### Elastic constant C13, shear modulus, maximum zone-centre phonon frequency without LO shift and density of crystals of space group P-6m2

Listed here are 10 crystals of space group P-6m2 with their elastic constant C13, shear modulus, maximum zone-centre phonon frequency without LO shift and density, calculated at the PET-OMat-S level using UPET.

```
crystal     C13 (GPa)  shear modulus (GPa)  max. phonon at Γ, no LO shift (cm⁻¹)  density (g/cm³)
NbWB4          192.66               198.30                                   883              9.2
Al2Ga2Ni7       71.10                52.29                                   377              7.4
Ti6SeS5        104.94                96.88                                   374              4.8
ZrCo6NiGe5      98.08                81.32                                   351              8.5
Al7Ni           59.95                10.60                                   338              3.3
DyFeCo4         93.70                58.98                                   294              9.1
Co6WMo         129.52               132.01                                   292             11.5
Fe7Ru           14.37               120.97                                   282              9.5
ZnCo4Pb         54.69                28.94                                   253             10.3
Zr3Hf2Ga        57.38                45.66                                   206              8.8
```

The table shows a general trend of higher maximum zone-centre phonon frequencies without LO shift in crystals with higher elastic constants C13. Compared with Al2Ga2Ni7, Co6WMo has a higher elastic constant C13, 129.52 GPa against 71.10 GPa. Its maximum zone-centre phonon frequency without LO shift, however, is lower: 292 cm⁻¹ for Co6WMo and 377 cm⁻¹ for Al2Ga2Ni7. The maximum zone-centre phonon frequency without LO shift is highest for NbWB4 and lowest for Zr3Hf2Ga, with values of 883 cm⁻¹ and 206 cm⁻¹.